The maximum atomic spin moment and gap between filled and empty levels of 9 point defects in crystals that contain cadmium were calculated with HSE06@PBE. The program was GPAW. The results are in the table. Structure relaxation was done earlier, with r2SCAN.

```
crystal      crystal structure                            defect  max. spin moment of an atom (μB)  gap between filled and empty levels (eV)
Mg3CdF8                   C2/m                           6.25% O                              0.52                                       3.8
ZnAl3GaCdO8                R3m  F interstitial, cell of 29 atoms                              0.37                                       2.6
CdCl2                        –                   14.3% Sb, sheet                              0.33                                       1.6
MgCd3O4                   Amm2        Ag-doped, cell of 32 atoms                              0.30                                       1.2
Al4CdO7                   C2/c                          12.5% Hg                              0.18                                       1.2
MgCdSeS                   Pmm2        As-doped, cell of 32 atoms                              0.23                                       1.0
CsCdBr3               P6_3/mmc        In-doped, cell of 30 atoms                              0.23                                       0.8
ZnCdTe2                     Cm        Sb-doped, cell of 32 atoms                              0.24                                       0.7
Mg2Cd2Te3Se                 C2                          5.56% Sb                              0.19                                       0.7
```

Crystals with a larger gap between filled and empty levels mostly have a larger maximum atomic spin moment as well. The trend has exceptions. One is Al4CdO7 with 12.5% Hg. Its gap between filled and empty levels is 1.2 eV, above the 0.7 eV of Sb-doped ZnCdTe2. But its maximum atomic spin moment, 0.18 μB, is smaller than the 0.24 μB of Sb-doped ZnCdTe2.